# Volume per atom and bulk modulus calculated for crystals of space group Imm2

Calculated values of the volume per atom and bulk modulus for 12 crystals of space group Imm2 are summarized below. The calculations used PET-MAD-S 1.6 as implemented in UPET.

| crystal | volume per atom (Å³) | bulk modulus (GPa) |
|---|---|---|
| Mg2Hg3Te4Se | 33.6 | 38.80 |
| Hg3Te2Se | 33.6 | 40.51 |
| In3AsP2 | 26.6 | 61.65 |
| ZnCd4S5 | 24.1 | 62.47 |
| Si3Ge2Sn | 23.3 | 69.96 |
| Al2GaP3 | 20.4 | 79.69 |
| Al2BAsP2 | 18.2 | 92.00 |
| HfNbW2Mo2 | 17.6 | 192.54 |
| Mo2Si3C5 | 11.3 | 196.84 |
| Ti2NbWO8 | 11.0 | 229.30 |
| ZrHfTi3N5 | 10.6 | 235.42 |
| Hf3TaWC5 | 11.6 | 255.26 |

The values of the bulk modulus span a range between Mg2Hg3Te4Se, at 38.80 GPa, and Hf3TaWC5, at 255.26 GPa. In general, the bulk modulus is lower where the volume per atom is larger, with some exceptions. Compared with Ti2NbWO8, Hf3TaWC5 has a larger volume per atom (11.6 Å³ versus 11.0 Å³) but a bulk modulus that is higher (255.26 GPa versus 229.30 GPa), contrary to the general tendency. Averaged over the 3 crystals that contain hafnium, the bulk modulus is 227.74 GPa. For the remaining crystals, the average is 96.80 GPa.